Elastic constant C12 and shear modulus of crystals that contain lithium

The values of elastic constant C12 and shear modulus in this table are calculated, not measured. They come from PET-MAD-S 1.6 runs in UPET for 9 crystals that contain lithium.

```
crystal            structure  C12 (GPa)  shear modulus (GPa)
LiNiIO6                 P312         86                38.68
LiPbH3      cubic perovskite         24                31.81
Li5AgCl6               P-3m1         21                19.71
Rb2LiBiCl6            P4/mmm         11                11.65
Li2AlAg                F-43m         40                27.21
Na3Li3Sb2               P3m1         23                10.70
LiMg               CsCl type         22                15.14
Li2AlTl              Heusler         31                23.25
LiCdPtSn               F-43m         90                32.46
```

Sorting by shear modulus roughly sorts by elastic constant C12 in the same direction. The match is not exact. Li5AgCl6 has a higher shear modulus than Na3Li3Sb2, at 19.71 GPa against 10.70 GPa. Yet its elastic constant C12 is lower, at 21 GPa against 23 GPa. The shear modulus ranges from 10.70 GPa for Na3Li3Sb2 to 38.68 GPa for LiNiIO6.